Computed minimum direct gap and volume per atom of crystals of space group C2/m that contain sulfur

We compute the minimum direct gap and volume per atom of 15 crystals of space group C2/m that contain sulfur with PBEsol, using VASP 6.6.1, and collect the results in the table. Unlike the other columns, the mean atomic mass depends only on the formula.

```
crystal       mean atomic mass (u)  minimum direct gap (eV)  volume per atom (Å³)
Sr2SO5                          36                      3.1                15.293
Ca5SeS4                         41                      2.5                22.989
Li2YBiS4                        55                      2.4                20.221
Li2LaBiS4                       61                      2.2                21.490
Li2ScBiS4                       50                      1.8                19.130
Ba3Nb4Pb3S16                    74                      1.6                27.242
K2BiSbS4                        67                      1.4                26.004
ZrPt2SnS8                       71                      0.8                21.090
CdPb5S6                        112                      0.7                24.712
Ga2S3                           47                      0.6                19.124
Mg4Te2SeS                       58                      0.5                22.176
In2S3                           65                      0.5                23.386
Pb6Te3Se2S                     151                      0.4                30.337
Pb7Te2S5                       133                      0.2                27.775
Pb10SeS9                       122                      0.2                25.956
```

- Where the minimum direct gap is larger, the mean atomic mass is usually lower.
- Ba3Nb4Pb3S16 and Mg4Te2SeS run against this tendency: Ba3Nb4Pb3S16 has the larger minimum direct gap of the two (1.6 eV against 0.5 eV), yet its mean atomic mass, 74 u, is higher than that of Mg4Te2SeS, 58 u.
- Another exception involves Li2LaBiS4 and Ga2S3. Although the minimum direct gap of Li2LaBiS4 is larger (2.2 eV against 0.6 eV), the mean atomic mass of Li2LaBiS4 is higher than that of Ga2S3 (61 u against 47 u).